### Table of density and shear modulus for crystals of space group Pm-3m that contain oxygen

Calculated values, PBEsol in VASP: density and shear modulus for 13 crystals of space group Pm-3m that contain oxygen, one row per crystal.

```json
[
  {"crystal": "Cr3GaO", "density (g/cm³)": 7.4, "shear modulus (GPa)": 121.84},
  {"crystal": "MgCd3O4", "density (g/cm³)": 7.1, "shear modulus (GPa)": 58.22},
  {"crystal": "CaCd3O4", "density (g/cm³)": 7.0, "shear modulus (GPa)": 58.48},
  {"crystal": "Ba3CdO4", "density (g/cm³)": 6.4, "shear modulus (GPa)": 36.76},
  {"crystal": "Ba4SeO3", "density (g/cm³)": 5.6, "shear modulus (GPa)": 32.19},
  {"crystal": "Ba3MgO4", "density (g/cm³)": 5.5, "shear modulus (GPa)": 42.35},
  {"crystal": "Sr4TeO3", "density (g/cm³)": 4.7, "shear modulus (GPa)": 38.89},
  {"crystal": "Mg3NiO4", "density (g/cm³)": 4.5, "shear modulus (GPa)": 116.11},
  {"crystal": "K3AuO", "density (g/cm³)": 3.9, "shear modulus (GPa)": 12.66},
  {"crystal": "SrCa3O4", "density (g/cm³)": 3.9, "shear modulus (GPa)": 73.01},
  {"crystal": "Ca4Se3O", "density (g/cm³)": 3.7, "shear modulus (GPa)": 39.05},
  {"crystal": "Ca3MgO4", "density (g/cm³)": 3.4, "shear modulus (GPa)": 85.70},
  {"crystal": "Ca4S3O", "density (g/cm³)": 2.7, "shear modulus (GPa)": 46.41}
]
```

The density runs from 2.7 g/cm³ for Ca4S3O up to 7.4 g/cm³ for Cr3GaO. Sorting by the density does not bring the shear modulus into any recognisable order. The 3 crystals that contain cadmium have a mean density of 6.8 g/cm³, the others one of 4.5 g/cm³.